This table collects the band gap, ionisation energy and electron affinity of 12 films with (0001) faces. Each value was calculated in GPAW 26.7.0 with HSE06@PBE. All calculations start from structures relaxed beforehand with r2SCAN.

| crystal | crystal structure | film | band gap (eV) | ionisation energy (eV) | electron affinity (eV) |
|---|---|---|---|---|---|
| C(0001) | P6_3/mmc | 6.2 Å, H-capped | 3.358 | 4.092 | 0.7 |
| SiSn(0001) | P-6m2 | 7.0 Å, H-capped | 1.052 | 4.773 | 3.7 |
| SiGe(0001) | P-6m2 | 6.4 Å, H-capped | 1.649 | 4.892 | 3.2 |
| Si2Ge2Br(0001) | – | 13 Å, H-capped, Br at the surface | 1.072 | 5.715 | 4.6 |
| Si2Ge2Cl(0001) | – | 13 Å, H-capped, Cl at the surface | 1.118 | 6.227 | 5.1 |
| Si3N4(0001) | P6_3/m | 4.4 Å | 2.697 | 6.725 | 4.0 |
| In2O3(0001) | R-3c | 12.3 Å | 2.683 | 7.352 | 4.7 |
| Lu2S3(0001) | R-3c | 12.0 Å | 3.417 | 7.872 | 4.5 |
| ZnSnO3(0001) | R-3 | 14.0 Å | 3.632 | 8.170 | 4.5 |
| GeO2(0001) | P3_221 | 9.5 Å | 5.486 | 9.550 | 4.1 |
| SiO2(0001) | P3_221 | 9.1 Å | 5.728 | 9.741 | 4.0 |
| BeF2(0001) | P3_121 | 7.0 Å | 9.455 | 11.573 | 2.1 |

For most pairs of crystals, the one with the higher ionisation energy also has the larger band gap. The comparison of Si2Ge2Cl(0001) with C(0001) departs from the trend: the ionisation energy is 6.227 eV for Si2Ge2Cl(0001) and 4.092 eV for C(0001), but the band gap is 1.118 eV and 3.358 eV, so Si2Ge2Cl(0001) has the smaller value.

Among these crystals, BeF2(0001) has the highest ionisation energy, at 11.573 eV, and C(0001) the lowest, at 4.092 eV. Averaged over the 4 crystals that contain oxygen, the ionisation energy is 8.703 eV. For the remaining crystals the mean is 6.484 eV.